Here we compare 11 crystals that contain tin. For each one the table gives the maximum zone-centre phonon frequency without LO shift, mean nearest-neighbour distance and density. The values come from rigid-ion Morse calculations in LAMMPS 22 Jul 2025.

| crystal | structure | max. phonon at Γ, no LO shift (cm⁻¹) | mean nearest-neighbour distance (Å) | density (g/cm³) |
|---|---|---|---|---|
| BaCaSn2O6 | Pmm2 | 799.4 | 2.18 | 6.28 |
| ZrSi2SnO8 | P3m1 | 1165.0 | 1.74 | 2.36 |
| ZnAl2SnO6 | P-6m2 | 819.0 | 1.92 | 5.18 |
| Ti2Sn3O10 | P-42_1m | 882.2 | 1.99 | 5.95 |
| Ca2TiSnO6 | I4/m | 889.0 | 2.06 | 4.78 |
| Ba2SrSn3O9 | Cmmm | 758.0 | 2.22 | 6.89 |
| Si3SnO8 | Fmm2 | 1058.0 | 1.63 | 2.25 |
| ZnCu2SnO4 | P-3m1 | 1012.1 | 1.89 | 5.90 |
| BaCaTiSnO6 | I-4 | 846.8 | 2.12 | 5.73 |
| Ti2SnO6 | C222 | 947.1 | 1.79 | 2.77 |
| SnO2 | P4_2/nmc | 763.5 | 1.99 | 7.09 |

- As a rule, a higher density comes with a lower maximum zone-centre phonon frequency without LO shift. The rule is a tendency, not a law.
- ZnAl2SnO6 has a density of 5.18 g/cm³ and a maximum zone-centre phonon frequency without LO shift of 819.0 cm⁻¹. Ti2Sn3O10 has a higher density, 5.95 g/cm³. Its maximum zone-centre phonon frequency without LO shift, 882.2 cm⁻¹, is nonetheless higher. This pair goes against the trend.
- Ba2SrSn3O9 shows the lowest maximum zone-centre phonon frequency without LO shift, 758.0 cm⁻¹. ZrSi2SnO8 shows the highest, 1165.0 cm⁻¹.